## Vanadium-doped crystals: distance to the site's neighbours and change in volume per atom

This entry collects distance to the site's neighbours and change in volume per atom of 11 vanadium-doped crystals. We calculated everything with PET-OMat-S, using UPET.

```
crystal     crystal structure                     defect  mean distance to neighbours (Å)  change in volume (%)
Zr3HfO8                  Immm  V-doped, cell of 24 atoms                           2.0177                 -2.51
Ti2Si3C5                 P3m1  V-doped, cell of 30 atoms                           1.9253                 -1.13
TaNbN                    P3m1  V-doped, cell of 27 atoms                           2.0702                 -1.00
Ti2AlC               P6_3/mmc  V-doped, cell of 32 atoms                           2.0438                 -0.87
Ir3W                 P6_3/mmc  V-doped, cell of 24 atoms                           2.7372                 -0.78
Ti3TaSi3Ge               Pmm2  V-doped, cell of 32 atoms                           2.7927                 -0.59
TaMoN2                  P-3m1  V-doped, cell of 32 atoms                           2.1662                 -0.58
HfTi2N3                 P-3m1  V-doped, cell of 24 atoms                           2.1614                 -0.57
MnPtSn           half-Heusler  V-doped, cell of 24 atoms                           2.6071                 -0.31
TiZnO3                    R-3  V-doped, cell of 40 atoms                           1.9804                 -0.19
Si2GeO6                    C2  V-doped, cell of 36 atoms                           1.8078                  2.11
```

There is no obvious pattern linking distance to the site's neighbours to change in volume per atom among these crystals. The 3 crystals that contain oxygen have a mean distance to the site's neighbours of 1.9353 Å. For the others the mean is 2.3130 Å.